## Films that contain calcium: electron affinity, minimum direct gap and ionisation energy

Using VASP 6.6.1 and the LAK method, we computed the electron affinity, minimum direct gap and ionisation energy for 6 films that contain calcium, and the table gathers them in one place. These calculations start from structures that had already been relaxed, using PBE rather than the method applied here.

```
crystal          crystal structure                     film  electron affinity (eV)  minimum direct gap (eV)  ionisation energy (eV)
CaMgF4(010)                   Cmmm                    7.1 Å                     2.6                    6.490                    9.04
CaBr2(001)                       –  11 Å, Ca at the surface                     2.0                    4.716                    6.75
Ca3Pb2Br10(001)                  –  11 Å, Pb at the surface                     3.0                    3.536                    6.47
CaMgC4(010)                     Cm                    7.4 Å                     3.0                    3.419                    6.32
CaPbO2(100)                   Pmma                    9.8 Å                     1.8                    1.747                    3.55
CaGaGeH(11-20)                P3m1                    8.3 Å                     3.5                    0.922                    4.30
```

The ionisation energy and the minimum direct gap are broadly linked, in that crystals with a higher ionisation energy mostly show a larger minimum direct gap. One exception is CaGaGeH(11-20). Its ionisation energy of 4.30 eV is higher than the 3.55 eV of CaPbO2(100), but its minimum direct gap, at 0.922 eV, is smaller than that of CaPbO2(100), at 1.747 eV. No crystal here exceeds CaMgF4(010) in minimum direct gap, which reaches 6.490 eV, and none falls below CaGaGeH(11-20), at 0.922 eV.